Below are 19 films that contain phosphorus with their work function and surface energy. The values were calculated with PBE, using Quantum ESPRESSO 7.5.

| crystal | crystal structure | film | work function (eV) | surface energy (J/m²) |
|---|---|---|---|---|
| TaVP2(010) | Imm2 | 8.2 Å | 4.790 | 2.68 |
| NbP(100) | I4_1md | 5.0 Å | 4.484 | 2.66 |
| Nb2AsP(010) | Cm | 8.5 Å | 4.463 | 2.41 |
| HfMoP2(010) | Imm2 | 5.1 Å | 4.344 | 2.29 |
| MnRuP2(010) | Pmc2_1 | 6.1 Å | 4.256 | 2.29 |
| VCoP2(11-20) | P6_3/mmc | 8.2 Å | 5.001 | 1.94 |
| GaRu2P(100) | P2_1 | 9.5 Å | 4.527 | 1.89 |
| NbAsP(100) | C2/m | 8.0 Å | 4.550 | 1.41 |
| RuP4(001) | P-1 | 4.7 Å | 4.834 | 1.34 |
| GaBP2(100) | P-4m2 | 5.3 Å | 5.228 | 0.99 |
| Ga2AsP(001) | C2/m | 13.6 Å | 4.970 | 0.92 |
| Ti2PBr(11-20) | P-6m2 | 8.4 Å | 4.034 | 0.91 |
| Al4P2S3(11-20) | P-6m2 | 7.5 Å | 5.527 | 0.82 |
| LuScP2(110) | P4/mmm | 5.4 Å | 4.112 | 0.75 |
| LiCu2P2(100) | I4/mmm | 5.8 Å | 4.152 | 0.65 |
| LaY3P4(100) | I4/mmm | 14.4 Å | 3.831 | 0.65 |
| KMnP(100) | P4/nmm | 7.6 Å | 3.063 | 0.65 |
| SnP(100) | I4mm | 11.6 Å | 4.751 | 0.51 |
| In2SbP(11-20) | R-3m | 4.0 Å | 4.648 | 0.35 |

The work function does not follow the surface energy in any clear way in this set. Of the crystals in the table, Al4P2S3(11-20) has the largest work function, 5.527 eV, and KMnP(100) the smallest work function, 3.063 eV.